Below are the work function and density of states near the Fermi level of 16 films with (100) faces, all computed with HSE06 using the unnamed code. The structures were relaxed beforehand with r2SCAN, a different method.

| crystal | crystal structure | film | work function (eV) | DOS within 0.2 eV of the Fermi level (states/eV per atom) |
|---|---|---|---|---|
| La2Ni2Sn(100) | P4/mbm | 3.7 Å | 2.33 | 0.671 |
| Ca2CuO3(100) | Immm | 6.5 Å | 2.77 | 0.218 |
| La4InTe3(100) | I4/mmm | 16.0 Å | 3.08 | 0.333 |
| LaMg2Zn2(100) | I4/mmm | 4.3 Å | 3.34 | 0.824 |
| V2In(100) | I4/mmm | 7.9 Å | 3.44 | 0.619 |
| Ba2IrO4(100) | I4/mmm | 10.0 Å | 3.51 | 0.305 |
| Sc2AlSi2(100) | P4/mbm | 13.1 Å | 3.61 | 0.350 |
| V8Au(100) | I4/mmm | 4.4 Å | 3.67 | 0.654 |
| Zn3Ru(100) | I4/mmm | 3.7 Å | 3.70 | 0.476 |
| LaCuAuGe2(100) | I-4m2 | 6.4 Å | 3.91 | 0.413 |
| CrAl(100) | P4/nmm | 11.9 Å | 4.21 | 0.411 |
| HfCo4Ge6(100) | I-42m | 9.2 Å | 4.46 | 0.282 |
| Ni4Mo(100) | I4/m | 8.5 Å | 4.78 | 0.513 |
| V8N(100) | P4_2/mnm | 12.9 Å | 4.84 | 0.717 |
| Sr2AlO4(100) | I4/mmm | 9.4 Å | 5.48 | 0.571 |
| Cu2PS4(100) | I-42m | 13.3 Å | 6.37 | 0.617 |

The highest density of states near the Fermi level belongs to LaMg2Zn2(100) at 0.824 states/eV per atom, the lowest density of states near the Fermi level to Ca2CuO3(100) at 0.218 states/eV per atom. In this table, work function and density of states near the Fermi level show no clear relation. Averaged over the 3 crystals that contain vanadium, the density of states near the Fermi level is 0.663 states/eV per atom. For the others it is 0.460 states/eV per atom. Similar work function does not mean similar density of states near the Fermi level: Sc2AlSi2(100) and V8Au(100) have 3.61 eV and 3.67 eV, but 0.350 states/eV per atom and 0.654 states/eV per atom.